### Computed heat capacity at 300 K and estimated Vickers hardness for crystals of space group P-4m2

We report here the heat capacity at 300 K and estimated Vickers hardness of 9 crystals of space group P-4m2, as calculated at the PET-OMAD-S level in UPET 0.3.1. The mean atomic mass given in the table is derived from the composition alone and is not a result of the calculations.

| crystal | isobaric heat capacity at 300 K (J/(K·mol of atoms)) | mean atomic mass (u) | estimated Vickers hardness (GPa) |
|---|---|---|---|
| AlBP2 | 18.72 | 25 | 9.2 |
| Si7Ge | 20.50 | 34 | 7.4 |
| Al2AsP | 21.51 | 40 | 5.8 |
| AlGa2InP4 | 21.92 | 51 | 5.8 |
| GaAlAs2 | 22.81 | 62 | 5.5 |
| AlIn3P4 | 22.25 | 62 | 5.0 |
| Ga3InAs4 | 23.57 | 78 | 4.8 |
| SiGe2Sn | 22.95 | 73 | 4.3 |
| GaIn3As4 | 23.86 | 89 | 3.9 |

Broadly speaking, the estimated Vickers hardness and the mean atomic mass move in opposite directions: where the former is higher, the latter is usually lower. This tendency is not without exceptions. Ga3InAs4 has a higher estimated Vickers hardness than SiGe2Sn (4.8 GPa against 4.3 GPa), yet its mean atomic mass is higher (78 u against 73 u). Values of the estimated Vickers hardness range from 3.9 GPa for GaIn3As4 to 9.2 GPa for AlBP2.